This table covers 7 crystals that contain arsenic. For each crystal it gives the density, mean nearest-neighbour distance and effective hole mass. The values come from calculations with HSE06, run in the unnamed code.

| crystal | structure | density (g/cm³) | mean nearest-neighbour distance (Å) | hole mass (mₑ) |
|---|---|---|---|---|
| Al6SbAsP4 | C222 | 3.01 | 2.413 | 0.308 |
| AlInAsP | P3m1 | 4.25 | 2.479 | 0.237 |
| AlIn2AsP2 | Cm | 4.42 | 2.450 | 0.229 |
| GaAlAs2 | P3m1 | 4.46 | 2.458 | 0.224 |
| Ga6SbAsP4 | C222 | 4.63 | 2.409 | 0.191 |
| GaIn2AsP2 | Cm | 4.89 | 2.454 | 0.171 |
| AlInSbAs | P3m1 | 4.87 | 2.564 | 0.159 |

The largest effective hole mass belongs to Al6SbAsP4. The smallest effective hole mass belongs to AlInSbAs. Where the density is higher, the effective hole mass is usually smaller. GaIn2AsP2 and AlInSbAs form an exception. GaIn2AsP2 has the higher density of the two, with 4.89 g/cm³ against 4.87 g/cm³. Its effective hole mass, however, is larger, with 0.171 mₑ against 0.159 mₑ.